The table lists maximum atomic spin moment, formation energy and band gap on the k-point mesh for 9 crystals that contain lanthanum, calculated with PBE+U in VASP 6.6.1. Zero stands for any gap under 0.1 eV.

| crystal | max. spin moment of an atom (μB) | formation energy (eV/atom) | gap on the k-point mesh (eV) |
|---|---|---|---|
| Li2LaGdSi3 (Cmcm) | 6.9 | -0.605 | 0.00 |
| Ba2La2Ni4O11 (Cmmm) | 1.5 | -2.220 | 0.00 |
| La2Mn2O7 (Cmc2_1) | 3.1 | -2.805 | 0.19 |
| La5CoOs3O16 (P-1) | 2.7 | -2.740 | 0.31 |
| La3Cr5PbO14 (P321) | 2.9 | -2.522 | 0.72 |
| Ca3LaVO6 (C2/c) | 1.8 | -3.154 | 1.82 |
| La2FeO4 (Cmce) | 3.7 | -3.135 | 2.51 |
| CaLaCrO4 (Cmcm) | 2.9 | -3.183 | 2.97 |
| SrLa2NiO5 (I4/mcm) | 1.7 | -3.013 | 3.06 |

The formation energy ranges from -3.183 eV/atom for CaLaCrO4 up to -0.605 eV/atom for Li2LaGdSi3. Crystals with a larger band gap on the k-point mesh mostly have a lower formation energy. The tendency does not hold for La3Cr5PbO14 and La2Mn2O7. The band gap on the k-point mesh of La3Cr5PbO14 is larger, at 0.72 eV against 0.19 eV, but its formation energy is higher: -2.522 eV/atom against -2.805 eV/atom.